## Calculated electron affinity and band gap of films that contain oxygen

We ran PBE0@PBE calculations in GPAW 26.7.0 for 13 films that contain oxygen and report their electron affinity and band gap in the following table. We did not relax the structures with the same method: that step was done with PBEsol.

```
crystal         crystal structure                    film  electron affinity (eV)  band gap (eV)
ZnO(001)                rock salt                  10.7 Å                     3.6          3.272
Ba2PbO4(001)               I4/mmm                  13.3 Å                     2.1          3.380
MgSnO2(010)                P2_1/m                   7.0 Å                     2.2          3.467
Mg2CdO3(110)               I4/mmm                   4.4 Å                     2.6          3.517
LaYO3(11-20)                 P3m1                   3.8 Å                     0.9          5.028
SnSiO4(110)                C222_1                   5.1 Å                     4.8          5.186
GeO2(0001)                 P3_121                   7.6 Å                     4.7          5.336
SiGeO4(010)                P2_1/c                   8.7 Å                     4.7          5.548
Al3GaO6(11-20)                R-3                   7.3 Å                     3.4          5.570
ZrO2(100)                  Pca2_1                   7.9 Å                     2.7          6.240
TaAlO4(001)                  C2/m                  12.3 Å                     2.0          6.520
HfO2(100)                I4_1/amd                   6.0 Å                     1.5          6.591
ZrGeO4(001)                     –  10 Å, O at the surface                     2.6          6.622
```

Sorting by the band gap does not put the electron affinity in any recognisable order here.